What follows are the calculated Poisson's ratio and Debye temperature of 12 crystals of space group Immm that contain oxygen. The method was rigid-ion Morse, and the program was LAMMPS 22 Jul 2025. The mean atomic mass is not a computed result. It follows directly from each formula.

```
crystal    Poisson's ratio  elastic Debye temperature (K)  mean atomic mass (u)
BaSr4O5             0.2712                         340.67                  56.8
SrZn2O3             0.2932                         453.22                  44.4
SiSn3O8             0.2833                         629.70                  42.7
Zr2GeSnO8           0.2920                         661.11                  41.8
TiSiSn2O8           0.2831                         691.93                  36.8
SrCa2O3             0.3542                         343.30                  36.0
SiGe2SnO8           0.2706                         752.51                  35.0
Ti2GeSnO8           0.2631                         740.16                  34.6
Ti2SiGeO8           0.2706                         853.19                  27.0
Mg2NiO3             0.2502                         752.73                  25.9
TiSi2GeO8           0.2961                         851.29                  25.4
Mg4ZnO5             0.2505                         768.62                  24.3
```

Ti2SiGeO8 has the highest Debye temperature in the table. The lowest belongs to BaSr4O5. Crystals with a higher Debye temperature tend to have a lower mean atomic mass. Compare SiSn3O8 with SrCa2O3. The Debye temperature is 629.70 K for SiSn3O8 and 343.30 K for SrCa2O3. The mean atomic mass is 42.7 u for SiSn3O8 and 36.0 u for SrCa2O3. So SiSn3O8 has the higher Debye temperature but the higher mean atomic mass. Take BaSr4O5 and SrCa2O3. Their Debye temperature is almost equal, at 340.67 K and 343.30 K. Yet the mean atomic mass is 56.8 u for one and 36.0 u for the other.

Whether all of these crystals can be made is a question these calculations leave open. Some exist only on paper.